Calculated effective electron mass and band gap: crystals that contain zirconium

The table below collects the effective electron mass and band gap for 10 crystals that contain zirconium, computed with LDA in VASP 6.6.1. These calculations start from structures relaxed earlier with another method, namely PBEsol. As for the mean atomic mass, that's read straight off the formula rather than computed.

```
crystal     structure  electron mass (mₑ)  mean atomic mass (u)  band gap (eV)
BaSrZr2O6       Fm-3m               0.474                  50.3           3.17
La2ZrZnO6       Fm-3m               0.674                  53.0           1.75
ZrSi2Ge3N8         Pm               0.387                  34.1           2.31
ZrHfPb2O6        P4mm               0.325                  78.0           2.10
Mg2ZrTiO6        Pmm2               0.494                  28.4           2.55
ZrSi4GeN8          Pm               0.772                  27.7           2.55
Sr2ZrSnO6        I4/m               0.517                  48.1           4.08
ZrTiO4         Pmn2_1               0.919                  33.8           3.25
Ba3Zr2HfO9       Cmmm               0.465                  61.1           3.18
BaSrZrHfO6       Pmmm               0.467                  59.1           3.31
```

Sorting these crystals by effective electron mass tells us nothing clear about their band gap. The 3 crystals that contain strontium have a mean band gap of 3.52 eV, and the rest a mean of 2.53 eV. Nothing in the table has a band gap above that of Sr2ZrSnO6, 4.08 eV, or below that of La2ZrZnO6, 1.75 eV. Calculated with LDA, band gaps usually fall short of the measured ones.